## Films that contain copper compared by density of states near the Fermi level, work function and mean nearest-neighbour distance

Take 8 films that contain copper. Their density of states near the Fermi level, work function and mean nearest-neighbour distance, as listed below, were obtained from PBE calculations in the unnamed plane-wave code.

| crystal | crystal structure | film | DOS within 0.2 eV of the Fermi level (states/eV per atom) | work function (eV) | mean nearest-neighbour distance (Å) |
|---|---|---|---|---|---|
| Co9Cu(010) | Amm2 | 12.5 Å | 0.90 | 4.463 | 2.439 |
| Cu3Se2(100) | P-42_1m | 6.4 Å | 0.80 | 5.354 | 2.348 |
| FeCu4(10-11) | R-3m | 6.6 Å | 0.54 | 4.473 | 2.487 |
| CaLaCu4Ge4(010) | C2/m | 8.4 Å | 0.44 | 3.969 | 2.567 |
| Al2Cu(110) | antifluorite | 12.3 Å | 0.40 | 4.524 | 2.497 |
| AlCu3(001) | Pmmn | 13.7 Å | 0.31 | 4.420 | 2.562 |
| Sr2Cu6P5(101) | I4/mmm | 12.2 Å | 0.27 | 3.966 | 2.456 |
| In3Cu5O4(100) | P2 | 9.0 Å | 0.07 | 3.696 | 1.974 |

In the table, Co9Cu(010) has the highest density of states near the Fermi level. That value is 0.90 states/eV per atom. At the other end sits In3Cu5O4(100), with 0.07 states/eV per atom. Now compare the density of states near the Fermi level with the work function. Crystals whose density of states near the Fermi level is higher mostly have a larger work function too. This is a tendency, not a strict rule. Not every pair follows this. For Co9Cu(010), the density of states near the Fermi level is 0.90 states/eV per atom, above the 0.40 states/eV per atom of Al2Cu(110). But the work function of Co9Cu(010) is 4.463 eV, which is smaller than the 4.524 eV of Al2Cu(110).